**Point defects in crystals that contain osmium, calculated outward shift of the neighbours and defect formation energy**

UPET calculations with PET-MAD-S 1.6 gave the outward shift of the neighbours and defect formation energy of the 9 point defects in crystals that contain osmium set out in the table.

```
crystal	crystal structure	defect	mean outward shift of neighbours (Å)	defect formation energy (eV)
TiOsP	P-62m	Os vacancy, cell of 26 atoms	-0.030	1.063
OsB2	Pmmn	B vacancy, cell of 23 atoms	-0.064	1.420
Zr2CuOs	P4/mmm	Os vacancy, cell of 31 atoms	-0.064	1.598
Li2IrOsO6	R-3	Ir vacancy, cell of 39 atoms	0.159	1.734
LaOs4As12	Im-3	Os vacancy, cell of 33 atoms	0.022	3.013
TiOs	CsCl type	Ti vacancy, cell of 31 atoms	0.018	3.107
Os	hcp	Os vacancy, cell of 35 atoms	-0.006	3.134
CsOs2O6	Fd-3m	Cs vacancy, cell of 35 atoms	0.049	3.659
ThOsSi3	I4mm	Th-on-Os antisite, cell of 25 atoms	0.252	4.565
```

By and large, the outward shift of the neighbours rises with the defect formation energy. Crystals whose defect formation energy is higher tend to have an outward shift of the neighbours that is larger. The Os vacancy in Os goes against this: its defect formation energy is higher than that of the Ir vacancy in Li2IrOsO6 (3.134 eV against 1.734 eV), yet its outward shift of the neighbours is smaller (-0.006 Å against 0.159 Å).

Defect energies are given for neutral defects, with atoms exchanged with the pure elements.